The mean nearest-neighbour distance and density of 10 crystals that contain phosphorus are listed in the table below. All values were calculated with WC in SIESTA 5.4.2.

```
crystal      structure  mean nearest-neighbour distance (Å)  density (g/cm³)
In2PTe            Ama2                                2.762             6.10
In2AsP           P-4m2                                2.593             5.11
GaIn2P3          I-4m2                                2.477             4.52
Al2Ga3Sb3P2         Cm                                2.469             4.52
GaInP2             R3m                                2.419             4.42
Cs4PF           Pmn2_1                                2.976             3.79
Al2GaSbP2         P3m1                                2.423             3.63
Al7Sb2As2P3        R3m                                2.449             3.36
Al4GaAsP4          R3m                                2.385             2.95
AlP           wurtzite                                2.378             2.32
```

Crystals with a higher density tend to have a larger mean nearest-neighbour distance as well. An exception to this tendency is provided by GaIn2P3 and Cs4PF: GaIn2P3 has the higher density of the two (4.52 g/cm³ against 3.79 g/cm³), yet its mean nearest-neighbour distance (2.477 Å) is smaller than that of Cs4PF (2.976 Å). For the remaining crystals the mean density is 3.43 g/cm³, whereas for the 4 crystals that contain indium it is 5.04 g/cm³. The density is highest for In2PTe (6.10 g/cm³) and lowest for AlP (2.32 g/cm³).